Results: maximum atomic spin moment and degree of spin polarisation near the Fermi level of crystals of space group Pmmm

This section reports the maximum atomic spin moment and degree of spin polarisation near the Fermi level of 11 crystals of space group Pmmm. The values were calculated with VASP 6.6.1, using r2SCAN+rVV10. The geometries were taken from an earlier relaxation with PBEsol. No calculation is involved in the mean atomic mass, which is determined by the formula.

```
crystal      max. spin moment of an atom (μB)  mean atomic mass (u)  degree of spin polarisation (%)
SrCaCr2O5                               2.533                    35                             85.5
SrCaCo2O5                               2.420                    36                             82.9
AlFePtRh                                3.258                    95                             72.8
Fe2CoPt                                 3.026                    91                             67.3
Fe2CoNi                                 2.791                    57                             66.3
AlCo2Pt                                 1.603                    85                             61.1
AlCo2Ni                                 1.579                    51                             56.0
Fe2PdPt                                 3.192                   103                             53.1
Mn2AlCu                                 3.258                    50                             53.1
SrCaMn2O5                               3.325                    35                             46.5
Co3Ni2IrRu2                             1.934                    86                             12.2
```

No tendency linking the degree of spin polarisation near the Fermi level to the maximum atomic spin moment could be identified from these data. Of the crystals listed, SrCaMn2O5 has the largest maximum atomic spin moment, 3.325 μB, and AlCo2Ni has the smallest maximum atomic spin moment, 1.579 μB.